Calculated mean nearest-neighbour distance and band gap of crystals that contain scandium

We calculated the mean nearest-neighbour distance and band gap of 13 crystals that contain scandium with PBEsol. The calculations used VASP. The table gives the results. The mean atomic mass is not a calculated result. It follows from the formula.

```
crystal	structure	mean nearest-neighbour distance (Å)	mean atomic mass (u)	band gap (eV)
ScGa2BN4	P3m1	1.815	31.4	2.1
ScAlCu2O4	P312	1.878	32.9	2.2
MgSc2O4	I4/mmm	1.883	25.5	2.5
ScCuW2O8	C2/c	1.895	50.3	0.8
ScTaO4	I-4m2	1.991	48.3	2.7
Sc2CuGeN4	P-6m2	2.009	35.3	0.0
Sc2AlGa2N5	C2/m	2.064	32.6	1.2
Y2ScGaN4	P4mm	2.160	43.6	0.3
ScRe2SiC	Cmcm	2.167	91.5	0.0
Y3Sc4N7	Cm	2.260	38.9	0.0
ScS	rock salt	2.577	38.5	0.0
ScTaZnAs	Pmmn	2.591	91.6	0.0
ScRu	CsCl type	2.744	73.0	0.0
```

Band gap and mean nearest-neighbour distance mostly run in opposite directions. A larger band gap usually comes with a smaller mean nearest-neighbour distance. An exception is ScTaO4. Its band gap of 2.7 eV is larger than the 2.1 eV of ScGa2BN4. Its mean nearest-neighbour distance of 1.991 Å is larger than the 1.815 Å of ScGa2BN4. Y2ScGaN4 and Sc2CuGeN4 also break the trend. Y2ScGaN4 has the larger band gap (0.3 eV vs. 0.0 eV), yet its mean nearest-neighbour distance is larger than that of Sc2CuGeN4 (2.160 Å vs. 2.009 Å). For the 4 crystals that contain oxygen, the band gap averages 2.1 eV. The remaining crystals average 0.4 eV.

Band gaps calculated with PBEsol tend to be too small.